Crystals that contain oxygen and their computed maximum atomic spin moment and density of states near the Fermi level

For 10 crystals that contain oxygen I ran MS2 calculations in VASP. The table shows the resulting maximum atomic spin moment and density of states near the Fermi level.

| crystal | max. spin moment of an atom (μB) | DOS within 0.2 eV of the Fermi level (states/eV per atom) |
|---|---|---|
| TiHClO (Pmm2) | 0.329 | 0.4 |
| TaRuPb2O6 (P4/mmm) | 0.759 | 0.2 |
| Ba2NbRuO6 (P4/mmm) | 0.835 | 0.2 |
| TaFePb2O6 (P4/mmm) | 0.846 | 0.1 |
| VO (P-62m) | 1.198 | 0.6 |
| PrO2 (fluorite) | 1.281 | 1.6 |
| BaRuO3 (cubic perovskite) | 1.341 | 0.3 |
| SrRuO3 (cubic perovskite) | 1.369 | 0.2 |
| BaCrO3 (cubic perovskite) | 2.005 | 0.7 |
| BaFeO3 (cubic perovskite) | 3.013 | 0.2 |

The maximum atomic spin moment tells you little about the density of states near the Fermi level in this table. I don't see a consistent pattern. Of all the entries, PrO2 comes out with the highest density of states near the Fermi level (1.6 states/eV per atom), while the lowest density of states near the Fermi level belongs to TaFePb2O6 (0.1 states/eV per atom).